### Calculated Poisson's ratio and formation energy for crystals that contain germanium

For 9 crystals that contain germanium, we calculated the Poisson's ratio and formation energy with MACE-MPA-0, using MACE 0.3.16, and collect the results here.

```
crystal            Poisson's ratio  formation energy (eV/atom)
Ge4Sn3C3 (Cm)                 0.35                      0.5710
Si4GeC5 (I-4)                 0.21                     −0.1446
Zr2Ti2SiGe (P4mm)             0.30                     −0.4834
GeSnO4 (Cmmm)                 0.27                     −1.7595
TiSi2GeO8 (C2)                0.01                     −2.7119
SiGeSn2 (P2_1/m)              0.34                      0.0875
Si9GeSn2 (P31m)               0.28                      0.0811
Cu2GePbSe2S2 (C2)             0.40                     −0.3048
HfGeO4 (F-43m)                0.41                     −2.6143
```

- The highest formation energy in the table belongs to Ge4Sn3C3 (0.5710 eV/atom), the lowest to TiSi2GeO8 (−2.7119 eV/atom).
- For these crystals, knowing the Poisson's ratio says little about the formation energy.
- Mean formation energy: −2.3619 eV/atom for the 3 crystals that contain oxygen, −0.0322 eV/atom for the others.